## Mean nearest-neighbour distance and formation energy of crystals that contain tantalum

Below are mean nearest-neighbour distance and formation energy of 6 crystals that contain tantalum, calculated with LAK using VASP.

```json
[
  {"crystal": "KTaO3", "structure": "cubic perovskite", "mean nearest-neighbour distance (Å)": 2.173, "formation energy (eV/atom)": -3.0382},
  {"crystal": "TaMo3N4", "structure": "P-3m1", "mean nearest-neighbour distance (Å)": 2.187, "formation energy (eV/atom)": -0.5414},
  {"crystal": "TaC", "structure": "NiAs type", "mean nearest-neighbour distance (Å)": 2.290, "formation energy (eV/atom)": -0.3301},
  {"crystal": "Ta2VSi6", "structure": "Fmmm", "mean nearest-neighbour distance (Å)": 2.614, "formation energy (eV/atom)": -0.2604},
  {"crystal": "TaAl5", "structure": "P6_322", "mean nearest-neighbour distance (Å)": 2.791, "formation energy (eV/atom)": -0.1860},
  {"crystal": "Ta2NbMo3", "structure": "P4/mmm", "mean nearest-neighbour distance (Å)": 2.829, "formation energy (eV/atom)": -0.1583}
]
```

Ta2NbMo3 and KTaO3 mark the two ends of the range in mean nearest-neighbour distance, with 2.829 Å and 2.173 Å. Every crystal holds the same place whether the table is sorted by mean nearest-neighbour distance or by formation energy. Close in mean nearest-neighbour distance, at 2.173 Å and 2.187 Å, the crystals KTaO3 and TaMo3N4 are far apart in formation energy, at -3.0382 eV/atom and -0.5414 eV/atom.